Below are MACE-MPA-0 values of outward shift of the neighbours, maximum shift of a host atom and defect formation energy for 10 point defects in crystals that contain arsenic, all calculated with MACE.

| crystal | crystal structure | defect | mean outward shift of neighbours (Å) | max. shift of a host atom (Å) | defect formation energy (eV) |
|---|---|---|---|---|---|
| Ga3AlAs4 | P3m1 | Al-on-As antisite (site 4 of 4), cell of 32 atoms | 0.020 | 0.042 | 1.69 |
| Al2AsP | P3m1 | P vacancy, cell of 35 atoms | -0.179 | 0.314 | 3.71 |
| In4As2PN | R3m | In vacancy (next to 1 N), cell of 31 atoms | 0.209 | 0.300 | 3.63 |
| HfNi4As2 | P4_2/mnm | Ni-on-Hf antisite, cell of 28 atoms | -0.025 | 0.410 | 2.34 |
| In3AsPN | P3m1 | N-on-P antisite (site 2 of 2), cell of 36 atoms | -0.305 | 0.338 | 0.90 |
| Ga3InSb2As2 | Pm | As vacancy (next to 3 Ga and 1 In), cell of 31 atoms | -0.430 | 1.704 | 1.38 |
| CaBe2As2 | P-3m1 | As vacancy, cell of 44 atoms | 0.278 | 0.304 | 3.49 |
| AlGa5As5P | Pm | As-on-Ga antisite (site 5 of 5), cell of 24 atoms | 0.070 | 0.150 | 1.67 |
| Al4Sb3As | P-43m | Sb-on-As antisite, cell of 32 atoms | 0.151 | 0.151 | 0.51 |
| Mg2AsBr | R3m | As vacancy, cell of 27 atoms | -0.183 | 1.270 | 1.93 |

Values of outward shift of the neighbours range from -0.430 Å for the As vacancy in Ga3InSb2As2 to 0.278 Å for the As vacancy in CaBe2As2. Across the table, a larger outward shift of the neighbours generally occurs with a smaller maximum shift of a host atom. Compared with the Al-on-As antisite in Ga3AlAs4, the As vacancy in CaBe2As2 has a larger outward shift of the neighbours (0.278 Å versus 0.020 Å) and yet a larger maximum shift of a host atom (0.304 Å versus 0.042 Å). The In vacancy in In4As2PN and the As-on-Ga antisite in AlGa5As5P likewise deviate from the trend. With 0.209 Å, the outward shift of the neighbours of the In vacancy in In4As2PN is larger than the 0.070 Å of the As-on-Ga antisite in AlGa5As5P, but the maximum shift of a host atom of the In vacancy in In4As2PN is larger: 0.300 Å against 0.150 Å.

Only neutral defects are considered, and the pure elements serve as the reservoir for exchanged atoms.